Computed values for nitrogen-doped crystals that contain carbon: density of states near the Fermi level and distance to the site's neighbours

Below, 9 nitrogen-doped crystals that contain carbon are compared by their density of states near the Fermi level and distance to the site's neighbours, each calculated with PBEsol as implemented in VASP.

| crystal | crystal structure | defect | DOS within 0.4 eV of the Fermi level (states/eV per atom) | mean distance to neighbours (Å) |
|---|---|---|---|---|
| In2CO | P-6m2 | N-doped, cell of 32 atoms | 0.065 | 2.319 |
| Si7C | P-43m | N-doped, cell of 32 atoms | 0.143 | 1.777 |
| SiC | Pmm2 | N-doped, cell of 48 atoms | 0.161 | 1.580 |
| Hf4BC3 | Pm-3m | N-doped, cell of 32 atoms | 0.215 | 2.277 |
| Mg2Ag2CO | R3m | N-doped, −0.8% biaxial strain in the (0001) plane, cell of 24 atoms | 0.275 | 2.469 |
| Ta2C | CdI2 type | N-doped, cell of 27 atoms | 0.283 | 2.179 |
| TaNbC2 | R-3m | N-doped, cell of 28 atoms | 0.331 | 2.271 |
| HfWC | P3m1 | N-doped, cell of 27 atoms | 0.396 | 2.184 |
| Nb2C | Pnma | N-doped, cell of 24 atoms | 0.409 | 2.167 |

The density of states near the Fermi level spans from 0.065 states/eV per atom for N-doped In2CO up to 0.409 states/eV per atom for N-doped Nb2C. Knowing the density of states near the Fermi level of a crystal here tells us little about its distance to the site's neighbours.